Listed in the table are the mean nearest-neighbour distance and density of 11 crystals that contain indium, computed with PET-OMAD-S+D3(BJ) using the UPET code. The mean atomic mass is listed for reference. It was not computed. It is fixed by the formula. Not all of these crystals may be possible to make. Calculations of this kind do not show it, and some exist only on paper.

| crystal | structure | mean atomic mass (u) | mean nearest-neighbour distance (Å) | density (g/cm³) |
|---|---|---|---|---|
| AlInO3 | R3c | 38 | 1.923 | 6.29 |
| InAlN2 | Cm | 42 | 1.946 | 5.60 |
| Ga2InN3 | P3m1 | 49 | 1.975 | 6.56 |
| ScGa2In3N6 | C2/m | 51 | 2.172 | 7.66 |
| YScAl2In2N6 | P3m1 | 42 | 2.183 | 6.35 |
| Al5Ga3In4As6P6 | P1 | 60 | 2.411 | 4.42 |
| Ga4InAs5 | I-4m2 | 77 | 2.449 | 5.54 |
| Al2In2SbAs2P | P1 | 73 | 2.461 | 4.83 |
| AlInAs2 | P-4m2 | 73 | 2.486 | 4.91 |
| AlIn2As3 | C222_1 | 80 | 2.495 | 5.23 |
| AlInSbAs | Pm | 85 | 2.545 | 5.10 |

Now compare mean nearest-neighbour distance and mean atomic mass. Crystals with a larger mean nearest-neighbour distance mostly have a higher mean atomic mass as well. This is a tendency, not a strict rule. The trend does not hold for every pair. Compare YScAl2In2N6 with Ga2InN3. The mean nearest-neighbour distance of YScAl2In2N6 is 2.183 Å, that of Ga2InN3 is 1.975 Å. But the mean atomic mass of YScAl2In2N6 is lower, at 42 u against 49 u. For AlInSbAs the mean nearest-neighbour distance is 2.545 Å. No crystal in the table goes above that. For AlInO3 it is 1.923 Å, and none goes below.